Table of maximum atomic spin moments: crystals that contain boron

This table holds calculated maximum atomic spin moments for 10 crystals that contain boron. The calculations were done in VASP 6.6.1 at the LDA level. The crystal structures had been relaxed with PBE before these calculations. The mean atomic mass column needs no calculation, since it follows from the formula alone.

| crystal | structure | mean atomic mass (u) | max. spin moment of an atom (μB) |
|---|---|---|---|
| Fe7NiB4 | Amm2 | 41 | 1.8 |
| Fe2WB3 | C2/m | 55 | 1.0 |
| FeW3B8 | P3m1 | 58 | 1.3 |
| FePtB | Fmmm | 87 | 2.2 |
| Fe2B | I4/mcm | 41 | 1.6 |
| Fe4NiPtB6 | Amm2 | 45 | 0.7 |
| VMnB4 | Pmmm | 25 | 1.5 |
| Fe2PtB3 | Cmcm | 57 | 0.6 |
| Fe3Ni5B4 | Pm | 42 | 1.8 |
| FeCoB2 | Pmc2_1 | 34 | 1.0 |

The largest maximum atomic spin moment in the table belongs to FePtB, at 2.2 μB. The smallest belongs to Fe2PtB3, at 0.6 μB. Sorting the crystals by mean atomic mass does not bring the maximum atomic spin moment into any recognisable order.